Values of band gap and effective electron mass in crystals that contain bromine

Below are 10 crystals that contain bromine with their band gap and effective electron mass, each calculated with PW91 using GPAW. The geometries rest on a prior relaxation with PBE, a different method from the one used for the values.

| crystal | structure | band gap (eV) | electron mass (mₑ) |
|---|---|---|---|
| Na4BrCl3 | I4/mmm | 4.73 | 0.38 |
| MgPb2Br6 | P-3m1 | 2.66 | 0.55 |
| ScAlBr6 | R-3 | 1.97 | 1.36 |
| ScAlBr2Cl4 | P-1 | 1.96 | 1.47 |
| WSBr | F-43m | 0.95 | 0.72 |
| LiAg3Br2Cl2 | P4mm | 0.83 | 0.26 |
| Cu3I2Br | Imm2 | 0.55 | 0.12 |
| CuAg3Br4 | P-43m | 0.54 | 0.17 |
| Cu3AgBr4 | P-43m | 0.40 | 0.13 |
| CuAgBr2 | P3m1 | 0.39 | 0.14 |

The table places Na4BrCl3 at the top in band gap with 4.73 eV and CuAgBr2 at the bottom with 0.39 eV. As a rule, the band gap is larger where the effective electron mass is larger, with some exceptions. Against the trend, the band gap of ScAlBr2Cl4 is smaller than that of Na4BrCl3, 1.96 eV against 4.73 eV, although its effective electron mass is larger, 1.47 mₑ against 0.38 mₑ. Among the crystals that contain copper, 4 in number, the band gap averages 0.47 eV. Among the rest it averages 2.18 eV.